**Net spin moment per atom and band gap in crystals with the spinel structure that contain oxygen**

The table below lists 8 crystals with the spinel structure that contain oxygen. For each crystal it gives the net spin moment per atom and band gap. All values were calculated with r2SCAN in VASP. All structures had been relaxed in advance. That relaxation used PBEsol, a different method.

| crystal | net moment per atom (μB) | band gap (eV) |
|---|---|---|
| Ni2SiO4 | 0.57 | 2.329 |
| MgCr2O4 | 0.86 | 2.086 |
| TiNi2O4 | 0.57 | 1.875 |
| MnIn2O4 | 0.00 | 0.941 |
| TiCo2O4 | 0.86 | 0.000 |
| AlFe2O4 | 1.29 | 0.000 |
| GeFe2O4 | 1.14 | 0.000 |
| TiFe2O4 | 1.14 | 0.000 |

Now split the table into two groups. 3 crystals contain iron. Their mean band gap is 0.000 eV. The remaining crystals have a mean band gap of 1.446 eV. The band gap and the net spin moment per atom tend to move in opposite directions. Where the band gap is larger, the net spin moment per atom is usually smaller. A few crystals may not follow this. Be careful with this trend. For MgCr2O4, the band gap is 2.086 eV and the net spin moment per atom is 0.86 μB. For MnIn2O4, the band gap is 0.941 eV and the net spin moment per atom is 0.00 μB. Here the larger band gap comes with a net spin moment per atom that is larger.